Calculated mean nearest-neighbour distance, band gap and surface energy of films with (11-20) faces that contain selenium

For each of 11 films with (11-20) faces that contain selenium, the mean nearest-neighbour distance, band gap and surface energy given in the table were obtained from r2SCAN calculations carried out with the unnamed code.

```
crystal             crystal structure    film  mean nearest-neighbour distance (Å)  band gap (eV)  surface energy (J/m²)
ZnCdSeS(11-20)                    R3m   6.0 Å                                 2.41          2.239                   0.36
ZnInAsSe(11-20)                   R3m  16.7 Å                                 2.48          1.212                   0.45
ZnSe(11-20)                       R3m   6.0 Å                                 2.39          2.646                   0.43
Zn2Cd3Se2S3(11-20)                R3m   8.1 Å                                 2.41          2.142                   0.38
MgZn4SeS4(11-20)                  R3m   7.7 Å                                 2.30          2.977                   0.51
Mg2Zn2SeS3(11-20)                P3m1   5.9 Å                                 2.33          3.180                   0.57
MgCdSe2(11-20)                    R3m   8.6 Å                                 2.55          2.482                   0.44
Cd3SeS2(11-20)                  P-3m1   5.8 Å                                 2.70          0.000                   0.83
CdHg2Te2Se(11-20)                P3m1   4.6 Å                                 2.68          1.786                   0.16
NaCrSe2(11-20)                   R-3m   5.6 Å                                 2.59          0.000                   0.81
TiSe(11-20)                 NiAs type   8.4 Å                                 2.50          0.000                   1.00
```

An inverse relation between mean nearest-neighbour distance and band gap is apparent. Crystals whose mean nearest-neighbour distance is larger generally have a smaller band gap, though not in every case. An exception is CdHg2Te2Se(11-20). Its mean nearest-neighbour distance (2.68 Å) is larger than that of TiSe(11-20) (2.50 Å), yet its band gap, 1.786 eV, is larger than the 0.000 eV of TiSe(11-20). The comparison of MgCdSe2(11-20) with ZnInAsSe(11-20) gives a further exception. With 2.55 Å, the mean nearest-neighbour distance of MgCdSe2(11-20) is larger than the 2.48 Å of ZnInAsSe(11-20), whereas the band gap of MgCdSe2(11-20), at 2.482 eV, is larger than that of ZnInAsSe(11-20), at 1.212 eV. The largest mean nearest-neighbour distance in the table belongs to Cd3SeS2(11-20), with 2.70 Å. At the other end of the range lies MgZn4SeS4(11-20), with 2.30 Å.